**Calculated volume per atom and refractive index of crystals of four elements**

Below are 6 crystals of four elements with their volume per atom and refractive index. All values were calculated with r2SCAN using the unnamed plane-wave code.

| crystal | structure | volume per atom (Å³) | long-wavelength refractive index |
|---|---|---|---|
| MgCdGe2P4 | I-4 | 22.24 | 3.1 |
| CaMgSi2P4 | I-4 | 21.24 | 2.9 |
| LiTaCu2Te4 | P-42m | 29.20 | 2.6 |
| ZrGePb2O6 | Amm2 | 13.76 | 2.3 |
| La2YCu3O6 | C2/m | 17.12 | 2.1 |
| CuBC4N4 | P-43m | 15.62 | 1.8 |

Crystals with a larger volume per atom tend to have a higher refractive index as well. Compare LiTaCu2Te4 with MgCdGe2P4. Although the volume per atom of LiTaCu2Te4 is larger (29.20 Å³ against 22.24 Å³), its refractive index is lower, at 2.6 against 3.1. At 29.20 Å³, the volume per atom of LiTaCu2Te4 is the largest volume per atom here. The smallest volume per atom is that of ZrGePb2O6, at 13.76 Å³.